Calculations with optB88-vdW in SIESTA 5.4.2 supplied the maximum atomic spin moment and mean nearest-neighbour distance of the 7 crystals that contain iodine shown in the table. Unlike the other columns, the mean atomic mass derives from the formula rather than from the calculations.

```
crystal,structure,max. spin moment of an atom (μB),mean nearest-neighbour distance (Å),mean atomic mass (u)
ScV2IN2,P-6m2,0.50,2.17,50.3
Ti2IBr2Cl3,Pm,0.00,2.50,61.1
Ti2I2BrCl3,Pm,0.00,2.53,67.0
CrPI,P-6m2,4.00,2.58,70.0
Ti2I3Cl3,Pm,0.00,2.56,72.8
NiICl,R3m,1.34,2.57,73.7
MoPI,P-6m2,1.67,2.62,84.6
```

A larger maximum atomic spin moment tends to go with a larger mean nearest-neighbour distance, although not in every case. Take ScV2IN2 and Ti2I2BrCl3. The maximum atomic spin moment of ScV2IN2 is larger, 0.50 μB against 0.00 μB, but its mean nearest-neighbour distance, 2.17 Å, is smaller than that of Ti2I2BrCl3, 2.53 Å. The mean maximum atomic spin moment is 0.00 μB for the 3 crystals that contain titanium and 1.88 μB for all other crystals in the table. Whether all of these crystals can be prepared is not shown by such calculations, and several exist only in theory.